Calculations with PET-OMAD-S, performed in UPET 0.3.1, provide the elastic constant C11 and mean nearest-neighbour distance of the 10 crystals of two elements tabulated below.

```
crystal    structure  C11 (GPa)  mean nearest-neighbour distance (Å)
In2O3           R-3m        173                               1.9446
SrCa       CsCl type         18                               3.8945
La8Se          P-62m         28                               3.2126
CaTe       rock salt         95                               3.1458
NbC      zinc blende        258                               2.0796
Al3Co         P4/mmm        239                               2.5213
TiW4            R-3m        374                               2.7014
Si5C            P3m1        170                               2.1224
BaBi3     Cu3Au type         64                               3.5780
Si9Sn            R3m        141                               2.3691
```

Among the entries, SrCa has the largest mean nearest-neighbour distance, at 3.8945 Å, and In2O3 has the smallest mean nearest-neighbour distance, at 1.9446 Å. As a rule, though not without exceptions, a higher elastic constant C11 is accompanied by a smaller mean nearest-neighbour distance. Against this tendency, TiW4 has a higher elastic constant C11 than In2O3 (374 GPa and 173 GPa) but a larger mean nearest-neighbour distance (2.7014 Å and 1.9446 Å). The comparison between Al3Co and Si5C yields an additional exception, since Al3Co combines the higher elastic constant C11 (239 GPa versus 170 GPa) with a mean nearest-neighbour distance that is larger than that of Si5C (2.5213 Å versus 2.1224 Å).